This table covers 15 crystals that contain fluorine. For each, it gives the band gap and density, calculated with PBEsol in GPAW.

```
crystal            band gap (eV)  density (g/cm³)
KNaFeF4 (I4mm)             0.308              3.1
CsBiF6 (R-3)               3.296              5.0
BaSrF4 (R-3m)              6.616              4.7
RbKCd2F6 (P4/mmm)          2.941              4.5
Rb2AgBiF6 (Fm-3m)          2.277              5.1
Li4ClF3 (Pm-3m)            7.270              2.3
Tl3GeF7 (P4/mbm)           3.406              7.3
BiF3 (P6_3/mmc)            5.165              8.6
TlCuF4 (R-3m)              0.000              7.4
BaHgF4 (R-3m)              2.373              6.8
Y3SiGeF (P-4m2)            0.000              4.7
Ca4H3F5 (P-43m)            4.697              2.7
CuF2 (rutile)              0.000              5.0
Ti2HF (P-4m2)              0.000              4.4
BaCaF4 (R-3m)              6.430              4.3
```

The density ranges from 2.3 g/cm³ for Li4ClF3 to 8.6 g/cm³ for BiF3. We find no clear link between band gap and density in these crystals.

Band gaps from PBEsol are usually smaller than measured ones. These calculations do not show whether all of these crystals can be made. Some exist only on paper.